**Computed mean nearest-neighbour distance, density and formation energy for crystals that contain niobium**

The mean nearest-neighbour distance, density and formation energy of 10 crystals that contain niobium were computed with r2SCAN. VASP was used for all runs, and the table shows the results.

```
crystal    structure  mean nearest-neighbour distance (Å)  density (g/cm³)  formation energy (eV/atom)
HfTiNb2O8         Pm                               1.9944            6.417                       -3.19
Nb5SiC6         P31m                               2.0299            6.169                       -0.35
Ca2ScNbO6     P4/mmm                               2.1066            4.037                       -3.29
HfNbCN         P-6m2                               2.1603            9.178                       -1.10
SrCaNb2O6     P4/mmm                               2.1685            5.241                       -3.08
NbMoN2          P3m1                               2.1795            8.637                       -0.90
TaNb5C2N4       C2/m                               2.1838            9.183                       -1.05
TaNb3P3N          Pm                               2.4142            8.017                       -0.97
Nb3Ge          Pm-3n                               2.6482            8.569                       -0.33
Nb15Ga         Pm-3m                               2.8400            8.524                       -0.05
```

In general, a larger mean nearest-neighbour distance goes with a higher formation energy. SrCaNb2O6 and Nb5SiC6 break the tendency. With 2.1685 Å, SrCaNb2O6 has a larger mean nearest-neighbour distance than Nb5SiC6, which has 2.0299 Å. Yet the formation energy of SrCaNb2O6, -3.08 eV/atom, is lower than that of Nb5SiC6, -0.35 eV/atom. At the top of the range in mean nearest-neighbour distance is Nb15Ga, with 2.8400 Å. At the bottom is HfTiNb2O8, with 1.9944 Å.